### Exercise on crystals of space group R3m: formation energy and band gap

For this exercise we calculated the formation energy and band gap of 7 crystals of space group R3m with r2SCAN, using VASP, and collected the results in the table. The mean atomic mass in the table is not a result of the calculations. It follows from the formula alone.

| crystal | formation energy (eV/atom) | band gap (eV) | mean atomic mass (u) |
|---|---|---|---|
| YTaNi2Sn2 | -0.535 | 0.42 | 104.1 |
| Ga4B3Sb7 | 0.174 | 0.00 | 83.1 |
| YVNi2Sn2 | -0.437 | 0.41 | 82.4 |
| Mg2Hg2SeS3 | -0.882 | 0.99 | 78.1 |
| Ti3Cu7Mo3 | 0.067 | 0.00 | 67.4 |
| CoNi2Ru2Si10 | -0.349 | 0.00 | 44.0 |
| Si3Ge | 0.009 | 0.73 | 39.2 |

Crystals with a higher formation energy mostly have a smaller band gap, although this is a tendency rather than a strict rule. Compare Si3Ge with YVNi2Sn2. Although Si3Ge has the higher formation energy of the two (0.009 eV/atom against -0.437 eV/atom), its band gap of 0.73 eV is larger than the 0.41 eV of YVNi2Sn2.